Calculated values of the effective hole mass, mean nearest-neighbour distance and effective electron mass are reported here for 6 crystals that contain iron. All calculations used r2SCAN as implemented in GPAW.

\begin{tabular}{lrrr}
\hline
crystal & hole mass (mₑ) & mean nearest-neighbour distance (Å) & electron mass (mₑ) \\
\hline
FeS2 (Pnnm) & 0.8 & 2.22 & 1.6 \\
FeP2 (Pnnm) & 1.6 & 2.24 & 1.3 \\
Ga3Fe (P4\_2/mnm) & 1.4 & 2.35 & 0.9 \\
TiFeTe (half-Heusler) & 1.2 & 2.53 & 0.7 \\
NbFeBi (half-Heusler) & 1.0 & 2.62 & 0.4 \\
NbFeP (half-Heusler) & 0.9 & 2.40 & 0.3 \\
\hline
\end{tabular}

Crystals with a larger effective electron mass tend to have a smaller mean nearest-neighbour distance. The tendency does not hold for TiFeTe compared with NbFeP. Although the effective electron mass of TiFeTe is larger, 0.7 mₑ as opposed to 0.3 mₑ, its mean nearest-neighbour distance of 2.53 Å is larger than the 2.40 Å of NbFeP.